Formation energies in crystals that contain cobalt, computed values

For 9 crystals that contain cobalt, formation energies were computed using PBEsol in Quantum ESPRESSO 7.5, and the results are collected below. The column for mean atomic mass is taken from the formula of each crystal.

| crystal | mean atomic mass (u) | formation energy (eV/atom) |
|---|---|---|
| CoNi2Cu3 (Cm) | 61.2 | 0.1627 |
| Co2Sn3 (P-4c2) | 94.8 | 0.0077 |
| Nb3Co (Pm-3n) | 84.4 | -0.0541 |
| TiZn2Co (P4/mmm) | 59.4 | -0.0866 |
| FeCo2PtB4 (Pm) | 51.5 | -0.3114 |
| CoNi2RuSi8 (R3m) | 41.8 | -0.4633 |
| CoNiPtSi6 (Imm2) | 53.5 | -0.5188 |
| Al4Co2NiIr (P4/mmm) | 59.6 | -0.6676 |
| Li2TiCoO4 (P2/m) | 23.1 | -2.1739 |

The formation energy ranges from -2.1739 eV/atom for Li2TiCoO4 to 0.1627 eV/atom for CoNi2Cu3. Crystals with a higher formation energy mostly have a higher mean atomic mass as well, though not in every case. Compare FeCo2PtB4 with Al4Co2NiIr. The formation energy of FeCo2PtB4 is -0.3114 eV/atom, that of Al4Co2NiIr -0.6676 eV/atom, and yet the mean atomic mass of FeCo2PtB4 (51.5 u) is lower than that of Al4Co2NiIr (59.6 u).